## Table of mean nearest-neighbour distance and density of states near the Fermi level for films that contain ruthenium

This memo reports mean nearest-neighbour distance and density of states near the Fermi level for 9 films that contain ruthenium. All values come from PBE calculations in CP2K 2026.2.

```
crystal,crystal structure,film,mean nearest-neighbour distance (Å),DOS within 0.2 eV of the Fermi level (states/eV per atom)
Ni2IrRuSi4(110),–,"8 Å, Ir at the surface",2.460,0.45
RuWO4(100),–,"10 Å, O at the surface",1.918,0.57
RuO2(001),rutile,6.2 Å,1.877,0.61
TiTaRu2(110),P4/mmm,4.4 Å,2.564,0.77
SrRuO3(001),Pnma,5.5 Å,2.051,0.96
CuRu(001),–,"7 Å, Ru at the surface",2.531,1.12
Zr2Ir3Ru3(111),–,"9 Å, Ru at the surface",2.737,1.21
NiRu(100),–,"8 Å, Ni at the surface",2.512,1.43
RhRu(11-20),R-3m,5.3 Å,2.571,1.62
```

In general, where the mean nearest-neighbour distance is larger, the density of states near the Fermi level is higher too. Ni2IrRuSi4(110) and RuO2(001) go the other way. Ni2IrRuSi4(110) has the larger mean nearest-neighbour distance, 2.460 Å against 1.877 Å, and still its density of states near the Fermi level is lower, 0.45 states/eV per atom against 0.61 states/eV per atom. Zr2Ir3Ru3(111) tops the table in mean nearest-neighbour distance with 2.737 Å. RuO2(001) sits at the bottom with 1.877 Å.